Crystals of two elements: Young's modulus, onset of strong absorption and elastic constant C11

This table covers 8 crystals of two elements. Its columns hold the Young's modulus, onset of strong absorption and elastic constant C11, which we obtain from PBEsol calculations in GPAW.

```
crystal    structure  Young's modulus (GPa)  onset of absorption above 10 per μm (eV)  C11 (GPa)
FeSi           P2_13                    365                                      0.25      411.3
GaAs        wurtzite                    103                                      1.95      131.3
Y2Se3          P-3m1                     41                                      2.16       79.3
BAs      zinc blende                    296                                      3.35      277.9
BP       zinc blende                    371                                      3.48      346.5
ZnS           P6_3mc                     90                                      3.60      128.8
MgSe     zinc blende                     41                                      3.81       59.0
AlN         wurtzite                    295                                      5.49      378.1
```

Of all entries, AlN shows the highest onset of strong absorption (5.49 eV), while FeSi shows the lowest onset of strong absorption (0.25 eV). The onset of strong absorption does not follow the Young's modulus in any clear way across these crystals.